The table below lists 13 elemental crystals with their Fermi velocity and density of states near the Fermi level, all of them calculated with PBEsol in Elk. The geometries used here come from an earlier relaxation with r2SCAN.

```
crystal  structure  mean Fermi velocity (×10⁵ m/s)  DOS within 0.2 eV of the Fermi level (states/eV per atom)
Sc             hcp                             2.3                                                       2.04
Sc             fcc                             2.6                                                       2.02
V              hcp                             3.1                                                       1.76
Ca             bcc                             3.3                                                       1.70
V              bcc                             3.9                                                       1.80
Hf             fcc                             4.6                                                       1.48
Rh             fcc                             6.1                                                       1.30
Pb        I4_1/amd                            12.0                                                       0.61
Ge        P6_3/mmc                            12.4                                                       0.46
Al        P6_3/mmc                            12.9                                                       0.40
Sn           Pm-3m                            13.2                                                       0.58
Sn             bcc                            14.5                                                       0.59
As           Pm-3m                            16.5                                                       0.41
```

On the whole, the higher the density of states near the Fermi level, the lower the Fermi velocity, as a rule rather than without fail. An exception is Sn (bcc): its density of states near the Fermi level is higher than that of Ge (0.59 states/eV per atom against 0.46 states/eV per atom), yet its Fermi velocity is higher (14.5 ×10⁵ m/s against 12.4 ×10⁵ m/s). Sc (hcp) comes out with the highest density of states near the Fermi level in the table, 2.04 states/eV per atom, while Al has the lowest, 0.40 states/eV per atom.